This table contains 13 crystals that contain lithium. For each, the volume per atom, band gap and density of states near the Fermi level were calculated with PBE in CP2K.

| crystal | structure | volume per atom (Å³) | band gap (eV) | DOS within 0.2 eV of the Fermi level (states/eV per atom) |
|---|---|---|---|---|
| LiAl3 | Cu3Au type | 16.274 | 0.00 | 0.318 |
| Li2ZrMoO4 | P-6m2 | 10.284 | 0.00 | 0.648 |
| LiAgSe | P4/mmm | 24.276 | 0.00 | 0.183 |
| Li2MgSiGe2 | R3m | 19.477 | 0.00 | 0.208 |
| Ca2LiMg | Heusler | 32.140 | 0.00 | 1.015 |
| Li2Au5 | C2/m | 16.768 | 0.00 | 0.283 |
| Li3Al2Bi2 | C2/m | 23.837 | 0.00 | 0.234 |
| LiNiAsO4 | I-4 | 13.222 | 0.00 | 0.745 |
| Li2ScTa | Pmm2 | 19.228 | 0.00 | 0.839 |
| Li3Al2Sb2 | C2/m | 21.762 | 0.00 | 0.268 |
| LiPt | WC type | 13.910 | 0.00 | 0.308 |
| LiMoO2 | R-3m | 9.211 | 0.00 | 0.257 |
| LiOsO3 | R3c | 9.948 | 0.00 | 0.565 |

The volume per atom is largest for Ca2LiMg, at 32.140 Å³, and smallest for LiMoO2, at 9.211 Å³. No consistent trend connects the density of states near the Fermi level with the volume per atom here.